Using SIESTA and the AM05 method, we computed the density and mean nearest-neighbour distance for 11 crystals of three elements, and the table gathers them in one place. Only the mean atomic mass does not come from the calculations, since it is determined by the formula.

| crystal | structure | mean atomic mass (u) | density (g/cm³) | mean nearest-neighbour distance (Å) |
|---|---|---|---|---|
| LaYN2 | P4/mmm | 64.0 | 6.4 | 2.5451 |
| Zn3AsP | Cmme | 60.4 | 5.3 | 2.4567 |
| Rb2TeCl6 | Fm-3m | 56.8 | 2.9 | 2.8326 |
| RbNbO3 | Amm2 | 45.3 | 5.6 | 2.0856 |
| SnPbO3 | I4/mcm | 74.8 | 9.0 | 2.1917 |
| ZrTiH2 | Pmmm | 35.3 | 5.2 | 1.9072 |
| RbReO4 | I4_1/a | 55.9 | 4.7 | 1.9500 |
| ZnGeN2 | Pna2_1 | 41.5 | 6.0 | 1.9086 |
| In2Au3Sn | C2/m | 156.5 | 12.6 | 2.7969 |
| ScAlO3 | C2/m | 24.0 | 3.5 | 1.8353 |
| Cs2MoBr6 | Fm-3m | 93.5 | 4.6 | 2.8048 |

No crystal here exceeds Rb2TeCl6 in mean nearest-neighbour distance, which reaches 2.8326 Å, and none falls below ScAlO3, at 1.8353 Å. As a rule of thumb, the mean nearest-neighbour distance follows the mean atomic mass here. A crystal whose mean atomic mass is higher mostly has a mean nearest-neighbour distance that is larger.

Compare SnPbO3 and Rb2TeCl6: the mean atomic mass is higher for SnPbO3 (74.8 u, against 56.8 u), while the mean nearest-neighbour distance is smaller (2.1917 Å, against 2.8326 Å). The crystals Rb2TeCl6 and RbReO4 have nearly the same mean atomic mass, 56.8 u and 55.9 u, yet their mean nearest-neighbour distance differs clearly: 2.8326 Å against 1.9500 Å.